## Crystals of three elements: degree of spin polarisation near the Fermi level, net spin moment per atom and volume per atom

For 8 crystals of three elements, the degree of spin polarisation near the Fermi level, net spin moment per atom and volume per atom were computed with BEEF-vdW, using VASP 6.6.1. The results are given in the table.

| crystal | degree of spin polarisation (%) | net moment per atom (μB) | volume per atom (Å³) |
|---|---|---|---|
| MnFe2Pt5 (I4/mmm) | 33.3 | 1.51 | 15.00 |
| GaFe2Co (F-43m) | 44.7 | 1.40 | 11.93 |
| Fe2CoGe (F-43m) | 1.1 | 1.29 | 11.74 |
| ZnFeCo2 (Heusler) | 52.9 | 1.25 | 11.74 |
| Fe2CoSi (F-43m) | 44.5 | 1.25 | 11.05 |
| TiAlCu (Imma) | 9.2 | 0.37 | 14.85 |
| MnGa4Ir3 (Im-3m) | 65.2 | 0.14 | 14.06 |
| Ga4CoIr3 (Im-3m) | 41.8 | 0.07 | 13.98 |

Knowing the degree of spin polarisation near the Fermi level of a crystal in this table tells you little about its volume per atom. The mean volume per atom is 12.09 Å³ for the 5 crystals that contain cobalt and 14.64 Å³ for all others. The volume per atom ranges from 11.05 Å³ for Fe2CoSi to 15.00 Å³ for MnFe2Pt5.